The change in volume per atom and distance to the site's neighbours below were calculated for 11 point defects in crystals that contain gallium with PET-OMat-S, using UPET.

| crystal | crystal structure | defect | change in volume (%) | mean distance to neighbours (Å) |
|---|---|---|---|---|
| GaAlN2 | Cm | C-doped, cell of 24 atoms | 1.516 | 1.952 |
| Ga2InSbAs2 | Imm2 | 25% Si, −1% biaxial strain in the (001) plane | -0.198 | 2.478 |
| GaCuSe2 | I-42d | Co-doped, cell of 32 atoms | 0.156 | 2.403 |
| GaBP2 | R3m | 14.3% Zn, +1.6% biaxial strain in the (0001) plane | 1.125 | 2.384 |
| GaCuSeS | Cc | Cl-doped, +0.75% biaxial strain in the (001) plane, cell of 32 atoms | 1.725 | 2.731 |
| AlGa2In2Sb5 | R3m | Ge-doped, cell of 40 atoms | 0.492 | 2.773 |
| ScGaN2 | R-3m | 25% Si | 17.190 | 2.735 |
| AlGa3InAs5 | R3m | Fe-doped, cell of 30 atoms | -0.707 | 2.423 |
| GaInPt | half-Heusler | Ni-doped, cell of 24 atoms | -1.537 | 2.628 |
| Ti2GaC | P6_3/mmc | N-doped, cell of 32 atoms | -0.647 | 2.104 |
| AlGa3O6 | R3 | In-doped, cell of 40 atoms | 3.075 | 2.149 |

The distance to the site's neighbours ranges from 1.952 Å for C-doped GaAlN2 to 2.773 Å for Ge-doped AlGa2In2Sb5. There is no clear link between distance to the site's neighbours and change in volume per atom here. With 2.731 Å and 2.735 Å, Cl-doped GaCuSeS and ScGaN2 with 25% Si are close in distance to the site's neighbours, while their change in volume per atom is clearly apart (1.725 % and 17.190 %).